Calculated effective hole mass and mean nearest-neighbour distance for crystals that contain indium

Calculated with r2SCAN+D4 in VASP, the effective hole mass and mean nearest-neighbour distance of 8 crystals that contain indium are listed here.

```
crystal     structure  hole mass (mₑ)  mean nearest-neighbour distance (Å)
Al4GaInAs6       C222           0.237                                2.464
GaInS2         P6_3mc           0.408                                2.429
InSb2BrO4      P4/mmm           0.726                                2.316
In4Se3S          P3m1           0.266                                2.616
InHO2          Pmn2_1           1.138                                1.429
AlInAsP          Pmm2           0.230                                2.447
Al2GaInSb4      P-4m2           0.134                                2.685
In2SeS          P-6m2           0.294                                2.585
```

Of all entries, InHO2 has the largest effective hole mass (1.138 mₑ) and Al2GaInSb4 the smallest (0.134 mₑ). Broadly, effective hole mass falls as mean nearest-neighbour distance rises. In4Se3S and AlInAsP go against this tendency. The mean nearest-neighbour distance of In4Se3S is 2.616 Å and that of AlInAsP is 2.447 Å, but the effective hole mass of In4Se3S, 0.266 mₑ, is larger than that of AlInAsP, 0.230 mₑ. Mean effective hole mass: 0.200 mₑ for the 3 crystals that contain aluminium, 0.566 mₑ for the others.